Point defects in crystals that contain niobium: defect formation energy, maximum shift of a host atom and outward shift of the neighbours

The table lists the defect formation energy, maximum shift of a host atom and outward shift of the neighbours of 12 point defects in crystals that contain niobium, calculated with SevenNet-0 in SevenNet 0.13.0.

```
crystal    crystal structure                                                                   defect  defect formation energy (eV)  max. shift of a host atom (Å)  mean outward shift of neighbours (Å)
KNbO3                   P4mm                                O vacancy (6-fold site), cell of 29 atoms                         4.090                          0.494                                  0.49
NbS2                       –                                       S vacancy, sheet, cell of 35 atoms                         2.099                          0.481                                  0.26
TaNbAl2O8                 Cm                                O vacancy (site 8 of 8), cell of 35 atoms                         5.996                          0.266                                  0.19
K2NbSbO6                Pmm2                                O vacancy (site 5 of 5), cell of 29 atoms                         2.613                          0.397                                  0.09
LiZrNbCu                Pmm2  Nb-on-Li antisite (next to 2 Cu, 2 Li, 6 Nb and 1 Zr), cell of 32 atoms                        −0.263                          0.382                                  0.05
K3Ta2NbO9             P4/mmm                                      Nb-on-Ta antisite, cell of 30 atoms                         1.146                          0.070                                  0.01
Ta4Nb2CN5                 Pm                                N vacancy (site 3 of 5), cell of 23 atoms                         1.830                          0.454                                 −0.02
Nb3Mo5N8                Pmm2                                N vacancy (site 1 of 4), cell of 31 atoms                         1.639                          0.102                                 −0.04
TiNbCo4                F-43m                                             Nb vacancy, cell of 23 atoms                         1.952                          0.501                                 −0.05
TaNbRu6               P4/mmm                                             Ta vacancy, cell of 31 atoms                         3.690                          0.106                                 −0.10
NbW3Mo3                  R3m                                             Nb vacancy, cell of 27 atoms                         3.015                          0.123                                 −0.10
LaYNb2O8                  C2                               Nb vacancy (site 2 of 2), cell of 23 atoms                        12.407                          1.967                                 −0.52
```

Sorting by outward shift of the neighbours leaves the defect formation energy without any clear pattern. For the 3 crystals that contain potassium, the mean outward shift of the neighbours is 0.20 Å. For the rest it is −0.04 Å.

The defects are neutral, and their energies refer to atoms exchanged with the pure elements.